# Computed mean nearest-neighbour distance, density and formation energy for crystals of space group C2/m

Using SevenNet 0.13.0 with SevenNet-0, we computed the mean nearest-neighbour distance, density and formation energy of 10 crystals of space group C2/m, and the table reports the results. The mean atomic mass is given for reference and follows from the formula, not from the calculations.

```
crystal	mean nearest-neighbour distance (Å)	density (g/cm³)	mean atomic mass (u)	formation energy (eV/atom)
NaLiAl2O4	2.0068	3.354	18.5	-2.65
MgZnO2	2.1324	5.102	30.4	-2.04
Ga2O3	1.8865	5.680	37.5	-1.89
SiGeC	1.8213	4.256	37.6	0.40
HfGeO4	1.8538	6.655	52.5	-2.57
Hf3GeO8	1.9977	8.506	61.3	-3.05
Lu4PClO4	2.2949	8.329	83.0	-3.03
Al3CoIr2	2.5336	11.037	87.4	-0.85
W2Si3Ge	2.6319	10.264	87.4	-0.30
Bi4PBrO4	2.4661	8.841	101.1	-0.93
```

The values of the mean nearest-neighbour distance span a range between SiGeC, at 1.8213 Å, and W2Si3Ge, at 2.6319 Å. In general, the mean nearest-neighbour distance is larger where the density is higher, with some exceptions. Compared with NaLiAl2O4, HfGeO4 has a higher density (6.655 g/cm³ versus 3.354 g/cm³) but a mean nearest-neighbour distance that is smaller (1.8538 Å versus 2.0068 Å), contrary to the general tendency.

These results do not indicate whether the crystals can all be made. Some of them have so far existed only on paper.